Let's start with the table. It holds the mean nearest-neighbour distance and minimum direct gap of 12 single layers, all computed with WC in SIESTA 5.4.2.

\begin{tabular}{lrr}
\hline
crystal & mean nearest-neighbour distance (Å) & minimum direct gap (eV) \\
\hline
PtSnSe4 & 2.57 & 1.29 \\
PtSeS & 2.45 & 1.61 \\
BAs & 1.96 & 0.88 \\
Mo2Se3S & 2.47 & 1.56 \\
W2Se3S & 2.48 & 1.69 \\
GeSe & 2.55 & 1.04 \\
BN & 1.46 & 4.53 \\
Bi2Te2Se & 3.03 & 1.27 \\
In4TeSeS2 & 2.60 & 1.43 \\
BiSbS3 & 2.75 & 1.20 \\
BSb & 2.16 & 0.42 \\
BP & 1.88 & 0.92 \\
\hline
\end{tabular}

Of all the crystals here, Bi2Te2Se has the largest mean nearest-neighbour distance, at 3.03 Å, and BN has the smallest, at 1.46 Å. The mean nearest-neighbour distance and the minimum direct gap seem unrelated for these crystals, at least in any way the table makes clear.